**Crystals that contain antimony: volume per atom, formation energy and density**

Here we look at 9 crystals that contain antimony. Their volume per atom, formation energy and density were calculated with r2SCAN, using the unnamed plane-wave code, and are given in the table. The mean atomic mass in the table is not a calculated result, since it follows directly from the formula.

```
crystal      structure  volume per atom (Å³)  formation energy (eV/atom)  density (g/cm³)  mean atomic mass (u)
Ga2In4Sb5P        P3m1                 31.45                      −0.220            5.449                 103.2
GaInSbP         P222_1                 27.17                      −0.258            5.153                  84.3
GaIn3Sb2As2       Fmm2                 30.17                      −0.291            5.555                 100.9
In6SbAs5            Pm                 29.59                      −0.353            5.544                  98.8
NaLuRhSb        P4_222                 20.91                      −0.468            8.390                 105.7
SrPtSb           P-6m2                 26.98                      −1.085            8.297                 134.8
BiSbO4           P-4m2                 12.79                      −1.116            8.543                  65.8
La3Sb2S          P-3m1                 31.88                      −1.812            6.010                 115.4
LaAl2SbO6       P4/mmm                 10.61                      −2.795            6.427                  41.1
```

In general, the density goes down as the formation energy goes up, although not in every case. This does not hold for NaLuRhSb and La3Sb2S, though: the formation energy of NaLuRhSb is higher (−0.468 eV/atom compared with −1.812 eV/atom), yet its density is higher than that of La3Sb2S (8.390 g/cm³ compared with 6.010 g/cm³). Looking at the density, the two ends are BiSbO4 (8.543 g/cm³) and GaInSbP (5.153 g/cm³). We split the table into the 4 crystals that contain indium and the others. The mean density is 5.425 g/cm³ for the first group and 7.533 g/cm³ for the second. One limitation is that calculations like this say nothing about whether each crystal can be made. Some are so far only on paper.